Computed mean nearest-neighbour distance, band gap and electron affinity for films with (11-20) faces

For 12 films with (11-20) faces, the table gives the mean nearest-neighbour distance, band gap and electron affinity as obtained from LDA calculations carried out with SIESTA 5.4.2.

| crystal | crystal structure | film | mean nearest-neighbour distance (Å) | band gap (eV) | electron affinity (eV) |
|---|---|---|---|---|---|
| ZnSnN2(11-20) | R3m | 6.8 Å | 1.96 | 0.2 | 5.13 |
| GeSn2C(11-20) | R3m | 5.9 Å | 2.19 | 0.2 | 4.28 |
| Al2Ga4Sb3As3(11-20) | – | 8 Å, Sb at the surface | 2.47 | 0.6 | 4.07 |
| InSb(11-20) | wurtzite | 6.9 Å | 2.80 | 0.7 | 4.34 |
| ScInN2(11-20) | P3m1 | 5.3 Å | 2.04 | 0.9 | 3.61 |
| ZnSe(11-20) | wurtzite | 4.0 Å | 2.37 | 3.1 | 3.06 |
| BeGeAs2(11-20) | R3m | 3.8 Å | 2.24 | 0.9 | 4.58 |
| NaSnP(11-20) | P6_3mc | 5.8 Å | 2.61 | 0.9 | 3.22 |
| RbLiO(11-20) | P6_3/mmc | 5.1 Å | 2.10 | 1.3 | 1.27 |
| GaInSb2(11-20) | P3m1 | 4.4 Å | 2.64 | 1.3 | 3.85 |
| GeTe(11-20) | R3m | 4.2 Å | 2.77 | 0.4 | 4.19 |
| InAs(11-20) | wurtzite | 8.6 Å | 2.60 | 1.2 | 4.06 |

Taking the 3 crystals that contain tin as one group and the rest as another, the mean band gap comes to 0.4 eV and 1.2 eV. As a rule, though not always, a crystal with a larger electron affinity has a smaller band gap. An exception is found in BeGeAs2(11-20) and Al2Ga4Sb3As3(11-20), where the crystal with the larger electron affinity, BeGeAs2(11-20) (4.58 eV against 4.07 eV), has the larger band gap, 0.9 eV against 0.6 eV.